Computed net spin moments per atom for crystals that contain iron

Using VASP 6.6.1 with PBEsol, the net spin moments per atom were calculated for 10 crystals that contain iron, and the results are collected below. All calculations start from geometries previously relaxed with PBE. The mean atomic mass column follows from the formulas and is not an outcome of the calculations.

| crystal | structure | mean atomic mass (u) | net moment per atom (μB) |
|---|---|---|---|
| Na2CrFeF6 | C2/m | 26.78 | 0.8 |
| Fe5SiB2 | I4/mcm | 41.12 | 1.1 |
| Fe4Ni3PdPt4 | P1 | 107.18 | 1.3 |
| VFeO4 | I-4m2 | 28.46 | 0.0 |
| FeO | P4_2/mmc | 35.92 | 1.1 |
| Fe3Ni2 | C2/m | 56.98 | 1.8 |
| Fe3Ge | Cu3Au type | 60.04 | 1.6 |
| FeNiO2 | C2/m | 36.63 | 0.0 |
| Cr3FeCoMoB4 | Pm | 41.00 | 0.2 |
| TiFeH2 | Cmmm | 26.43 | 0.0 |

With mean atomic mass values of 41.12 u and 41.00 u, Fe5SiB2 and Cr3FeCoMoB4 are close in this respect. Their net spin moment per atom, however, is 1.1 μB and 0.2 μB respectively. As a rule, though not without exception, the crystals with a higher mean atomic mass also show a larger net spin moment per atom. The tendency does not hold for FeNiO2 and Na2CrFeF6. Although FeNiO2 has a higher mean atomic mass (36.63 u, against 26.78 u for Na2CrFeF6), its net spin moment per atom of 0.0 μB is smaller than the 0.8 μB of Na2CrFeF6.